Calculations with PET-OMat-S in UPET gave mean nearest-neighbour distance, transverse speed of sound and Young's modulus for 13 crystals that contain magnesium, as tabulated below.

```
crystal          structure  mean nearest-neighbour distance (Å)  transverse speed of sound (km/s)  Young's modulus (GPa)
MgGeN2                P3m1                                1.893                               4.1                 180.18
MgCo3O4               Amm2                                1.978                               2.5                  76.61
Mg3Se2S              I-4m2                                2.538                               2.4                  44.29
Mg4Se3S               P3m1                                2.542                               2.3                  42.56
MgZnCd2S4               Pm                                2.443                               2.3                  54.73
Mg3SnPb2Se6           C2/m                                2.858                               2.2                  70.52
Mg3Zn2Cd3Se8            Pm                                2.559                               2.0                  47.71
Mg3Cu3SeS5            P3m1                                2.343                               2.0                  36.32
Mg3Be2CdTe6             Cm                                2.612                               1.9                  43.13
Y2MgNiAu              Cmmm                                2.825                               1.9                  65.80
Mg2Cd2TeSe3             C2                                2.648                               1.9                  40.57
MgCd2Te3              P3m1                                2.844                               1.6                  33.23
MgMnBi        half-Heusler                                2.858                               1.1                  24.25
```

Crystals with a higher transverse speed of sound mostly have a smaller mean nearest-neighbour distance. The tendency does not hold for Mg3SnPb2Se6 and Mg3Be2CdTe6. With transverse speed of sound values of 2.2 km/s and 1.9 km/s, the mean nearest-neighbour distance of Mg3SnPb2Se6 is larger: 2.858 Å against 2.612 Å.